## Properties of crystals of space group Cmmm: mean nearest-neighbour distance and density

The table lists the mean nearest-neighbour distance and density of 9 crystals of space group Cmmm, as calculated with r2SCAN in VASP. Unlike the other columns, the mean atomic mass follows from the formula alone.

| crystal | mean nearest-neighbour distance (Å) | mean atomic mass (u) | density (g/cm³) |
|---|---|---|---|
| TaW7 | 2.741 | 183.5 | 18.8 |
| HfW | 2.853 | 181.2 | 16.5 |
| TaNb2W3 | 2.753 | 153.0 | 15.1 |
| RhIrO4 | 1.957 | 59.9 | 9.4 |
| Ti2Al6CuPt3 | 2.701 | 75.5 | 8.6 |
| Zr3HfC2N2 | 2.302 | 63.0 | 8.4 |
| ZrTiNb2B8 | 1.994 | 34.3 | 6.1 |
| HfSn2Pb3S9 | 2.580 | 88.4 | 5.8 |
| WMo2O9 | 1.899 | 43.3 | 4.8 |

At the top of the range in mean nearest-neighbour distance stands HfW with 2.853 Å. At the bottom stands WMo2O9 with 1.899 Å. Crystals with a larger mean nearest-neighbour distance mostly have a higher mean atomic mass as well. An exception is seen for HfW and TaW7: HfW has the larger mean nearest-neighbour distance of the two (2.853 Å against 2.741 Å), yet its mean atomic mass is lower (181.2 u against 183.5 u).